## Crystals of space group Aea2 and their band gap and lattice parameter b

Below you'll find band gap and lattice parameter b for 7 crystals of space group Aea2. These are calculated values. I used VASP 6.6.1 with r2SCAN+D3(BJ).

```
crystal	band gap (eV)	b (Å)
SeO2	1.6	5.636
SO2	2.9	5.779
SCl	2.8	6.555
SBr	2.2	6.604
SeI	1.2	6.782
SI	1.4	6.851
TeI	1.1	7.272
```

If you sort by band gap, the lattice parameter b mostly drops as you go. A larger band gap tends to mean a smaller lattice parameter b. SCl and SeO2 go against this. SCl has the larger band gap of the two (2.8 eV against 1.6 eV), but its lattice parameter b is larger: 6.555 Å against 5.636 Å. I split the table. The 3 crystals that contain iodine average 6.968 Å in lattice parameter b. The remaining ones average 6.143 Å.